For 17 point defects in crystals that contain arsenic, I calculated the distance to the site's neighbours and change in volume per atom with LDA in VASP, and the results are in the table below.

```
crystal      crystal structure                                                             defect  mean distance to neighbours (Å)  change in volume (%)
BeSnAs2                    R3m                                         Ge-doped, cell of 28 atoms                             2.39                −0.019
Al2AsP                    P3m1                                         Se-doped, cell of 32 atoms                             2.52                 0.657
TaNbAsP                   Imm2                                                             20% Ti                             2.52                −0.414
GaInSbAs                  P3m1                                          S-doped, cell of 36 atoms                             2.59                 0.413
In4Sb2AsP                  I-4                                         Sn-doped, cell of 32 atoms                             2.74                −0.477
AlIn3As3P                  R3m                                                           16.7% Mg                             2.58                −0.599
GaInAs2                  P-4m2                                         Ge-doped, cell of 32 atoms                             2.48                −0.154
Ga2AsP                     R3m                                          S-doped, cell of 32 atoms                             2.43                 0.325
AlB3As2P2                  R3m                                         Ge-doped, cell of 32 atoms                             2.06                −0.794
La3YAs4                 I4/mmm                                         Sc-doped, cell of 32 atoms                             2.90                −0.744
Cd2AsBr                    R3m                                         In-doped, cell of 28 atoms                             2.56                 0.750
AlGa3Sb2As2               P3m1                                         Te-doped, cell of 32 atoms                             2.69                 0.526
Al4GaAs5                  Imm2                                                             10% Ge                             2.43                 0.347
AlAs                  wurtzite                                                           12.5% Pb                             2.72                 4.666
Ga3Sb2As                  P3m1  S-doped, +3% biaxial strain in the (0001) plane, cell of 24 atoms                             2.51                −1.609
Al3In2As5                  R3m                                                           6.67% Te                             2.72                 2.124
Ta2Nb2AsP3                  C2                                         Ti-doped, cell of 32 atoms                             2.51                −0.223
```

Between the change in volume per atom and the distance to the site's neighbours there is no clear connection in these results.